Here are the product of resistivity and mean free path, Drude plasma energy, Fermi velocity and density of states near the Fermi level of 12 elemental crystals. None of these values is taken from experiment: each comes from my own LDA calculation in FLEUR. I took the crystal structures from earlier relaxations with PBEsol.

| crystal | resistivity × mean free path (×10⁻¹⁶ Ω m²) | Drude plasma energy (eV) | mean Fermi velocity (×10⁵ m/s) | DOS within 0.2 eV of the Fermi level (states/eV per atom) |
|---|---|---|---|---|
| Ti (fcc) | 5.1 | 6.1 | 3.6 | 1.655 |
| Lu (hcp) | 9.3 | 4.4 | 3.3 | 1.604 |
| Nb (bcc) | 3.8 | 9.4 | 5.8 | 1.472 |
| Hf (fcc) | 5.8 | 6.7 | 4.8 | 1.440 |
| Re (bcc) | 3.5 | 11.1 | 7.6 | 1.007 |
| Re (fcc) | 4.3 | 9.8 | 7.5 | 0.850 |
| K (bcc) | 21.7 | 4.2 | 8.2 | 0.744 |
| Mo (bcc) | 5.8 | 8.9 | 8.0 | 0.630 |
| Li (fcc) | 9.4 | 6.6 | 7.8 | 0.503 |
| Li (bcc) | 9.4 | 6.7 | 8.2 | 0.491 |
| W (bcc) | 7.6 | 8.0 | 8.3 | 0.479 |
| In (hcp) | 7.5 | 9.9 | 13.3 | 0.467 |

The product of resistivity and mean free path ranges from 3.5 ×10⁻¹⁶ Ω m² for Re (bcc) up to 21.7 ×10⁻¹⁶ Ω m² for K. Crystals with a larger product of resistivity and mean free path mostly have a lower Drude plasma energy. I note an exception in W and Ti: W has the larger product of resistivity and mean free path (7.6 ×10⁻¹⁶ Ω m², against 5.1 ×10⁻¹⁶ Ω m² for Ti), while its Drude plasma energy of 8.0 eV is higher than the 6.1 eV of Ti.